# Computed Fermi velocity, density, density of states near the Fermi level and mean nearest-neighbour distance for crystals of space group P-6m2

The table lists the Fermi velocity, density, density of states near the Fermi level and mean nearest-neighbour distance of 7 crystals of space group P-6m2, calculated with PBE in SIESTA.

```
crystal  mean Fermi velocity (×10⁵ m/s)  density (g/cm³)  DOS within 0.2 eV of the Fermi level (states/eV per atom)  mean nearest-neighbour distance (Å)
Al2CuAg                            8.97            6.040                                                        0.3                                 2.66
AgPd2Sn                            6.77            8.983                                                        0.4                                 2.74
CaAlSi                             6.57            2.352                                                        0.3                                 2.71
Ru3Mo                              4.50           11.569                                                        1.0                                 2.68
VWN2                               4.28           11.372                                                        0.5                                 2.13
Ni2CuRu                            3.07            9.742                                                        1.1                                 2.54
TiMoN2                             2.06            7.141                                                        0.3                                 2.16
```

The mean nearest-neighbour distance follows the Fermi velocity in most cases: a higher Fermi velocity, a larger mean nearest-neighbour distance. The trend does not hold for Al2CuAg compared with CaAlSi. With a Fermi velocity of 8.97 ×10⁵ m/s against 6.57 ×10⁵ m/s, Al2CuAg still has the smaller mean nearest-neighbour distance, 2.66 Å against 2.71 Å. AgPd2Sn has the largest mean nearest-neighbour distance in the table (2.74 Å), and VWN2 has the smallest mean nearest-neighbour distance (2.13 Å).